Maximum atomic spin moment and maximum gap near the Fermi level for a set of point defects in crystals that contain potassium

The table lists the maximum atomic spin moment and maximum gap near the Fermi level of 8 point defects in crystals that contain potassium. All values were calculated with HSEsol in the unnamed plane-wave code. Before these calculations, the structures had been relaxed with r2SCAN.

```
crystal    crystal structure                                              defect  max. spin moment of an atom (μB)  max. gap near the Fermi level (eV)
KCrO2                   C2/m                    H interstitial, cell of 33 atoms                              2.69                                2.78
KNiF3       cubic perovskite                        Ni vacancy, cell of 39 atoms                              1.75                                2.72
K2WO4                   C2/m                         W vacancy, cell of 27 atoms                              1.46                                3.31
KNaSe           half-Heusler                          As-doped, cell of 24 atoms                              0.60                                1.51
K3NaSe2O8              P-3m1                          Nb-doped, cell of 42 atoms                              0.55                                5.07
K2CO3                   C2/c                                             8.33% B                              0.23                                4.10
K2MgZnF6               Fm-3m                                              25% Tl                              0.22                                3.39
Rb3KH2F2              I4/mmm  Rb vacancy (next to 4 F and 2 H), cell of 31 atoms                              0.18                                4.31
```

Nb-doped K3NaSe2O8 has the largest maximum gap near the Fermi level in the table, 5.07 eV. The smallest maximum gap near the Fermi level belongs to As-doped KNaSe, at 1.51 eV. Crystals with a larger maximum gap near the Fermi level tend to have a smaller maximum atomic spin moment. The H interstitial in KCrO2 and As-doped KNaSe go against this. Although the H interstitial in KCrO2 has the larger maximum gap near the Fermi level of the two (2.78 eV and 1.51 eV), its maximum atomic spin moment of 2.69 μB is larger than the 0.60 μB of As-doped KNaSe.